### Formation energy and net spin moment per atom for crystals of space group P6_3/mmc

We start from a table of 8 crystals of space group P6_3/mmc. For each one it gives the formation energy and net spin moment per atom, as calculated with PBEsol in SIESTA.

| crystal | formation energy (eV/atom) | net moment per atom (μB) |
|---|---|---|
| Fe3Sn | 0.070 | 1.7 |
| MnNiSn | -0.048 | 1.1 |
| Fe3Ge | -0.094 | 1.6 |
| ZrMn2 | -0.229 | 0.3 |
| Be2Fe | -0.321 | 0.6 |
| TiCrN2 | -1.346 | 0.5 |
| BaMnS3 | -1.459 | 0.6 |
| CsVCl3 | -1.794 | 0.5 |

Of the crystals in the table, Fe3Sn has the largest net spin moment per atom, 1.7 μB, and ZrMn2 the smallest, 0.3 μB. Crystals with a larger net spin moment per atom mostly have a higher formation energy as well. A case that runs against it is BaMnS3, whose net spin moment per atom of 0.6 μB exceeds the 0.3 μB of ZrMn2, while its formation energy of -1.459 eV/atom is lower than the value for ZrMn2, -0.229 eV/atom. A mean net spin moment per atom of 1.3 μB is found for the 3 crystals that contain iron, and one of 0.6 μB for the rest.